Crystals that contain cobalt: calculated maximum atomic spin moment, density of states near the Fermi level and degree of spin polarisation near the Fermi level

For 8 crystals that contain cobalt I computed the maximum atomic spin moment, density of states near the Fermi level and degree of spin polarisation near the Fermi level with WC. The calculations were carried out in SIESTA, and the table summarizes the results. I took the crystal structures from earlier relaxations performed with PBEsol. The mean atomic mass is given for reference and comes from the chemical formula, not from any calculation.

| crystal | max. spin moment of an atom (μB) | DOS within 0.2 eV of the Fermi level (states/eV per atom) | degree of spin polarisation (%) | mean atomic mass (u) |
|---|---|---|---|---|
| LaCo5 (P6/mmm) | 1.4 | 1.6 | 79 | 72.3 |
| GaCo3 (P6_3/mmc) | 1.3 | 1.3 | 77 | 61.6 |
| Co3Cu (Cmmm) | 1.6 | 1.1 | 71 | 60.1 |
| Co3Pd2RuSi3 (Amm2) | 0.8 | 0.9 | 32 | 63.9 |
| FeCo2Ni (I-4m2) | 2.6 | 0.8 | 57 | 58.1 |
| MnCoGe (P6_3/mmc) | 2.5 | 0.8 | 9 | 62.2 |
| Fe3Co2Pd (P4/mmm) | 2.9 | 0.6 | 56 | 65.3 |
| Fe2CoGe (F-43m) | 2.6 | 0.5 | 15 | 60.8 |

I find the highest density of states near the Fermi level for LaCo5 (1.6 states/eV per atom) and the lowest density of states near the Fermi level for Fe2CoGe (0.5 states/eV per atom). I observe a general tendency for the density of states near the Fermi level to be higher in crystals whose degree of spin polarisation near the Fermi level is higher, with some exceptions. This does not hold for FeCo2Ni and Co3Pd2RuSi3. Although FeCo2Ni has the higher degree of spin polarisation near the Fermi level (57 % against 32 %), its density of states near the Fermi level (0.8 states/eV per atom) is lower than that of Co3Pd2RuSi3 (0.9 states/eV per atom).